The table lists the electron–phonon coupling constant, elastic constant C11 and electron mean free path at 300 K of 6 crystals that contain tin, calculated with r2SCAN in the unnamed code. The mean atomic mass is independent of the calculations, being determined by the formula.

```
crystal                electron–phonon coupling λ  mean atomic mass (u)  C11 (GPa)  electron mean free path at 300 K (nm)
CoSn (P6/mmm)                                 0.2                  88.8      252.6                                  16.63
CuAgSn (half-Heusler)                         0.4                  96.7      116.7                                  14.43
PtSn2 (fluorite)                              0.3                 144.2      150.9                                  14.17
SnAs (rock salt)                              0.5                  96.8      151.7                                  10.39
AuSn (NiAs type)                              0.5                 157.8      108.4                                   9.68
InAuPdSn (P3m1)                               0.7                 134.2      112.7                                   7.80
```

At the top of the elastic constant C11 scale stands CoSn with 252.6 GPa, at the bottom AuSn with 108.4 GPa. Ordered by electron mean free path at 300 K, the crystals fall roughly into the same order of elastic constant C11. One departure from this trend concerns CuAgSn and SnAs. Although the electron mean free path at 300 K of CuAgSn is longer (14.43 nm versus 10.39 nm), its elastic constant C11 is lower (116.7 GPa versus 151.7 GPa).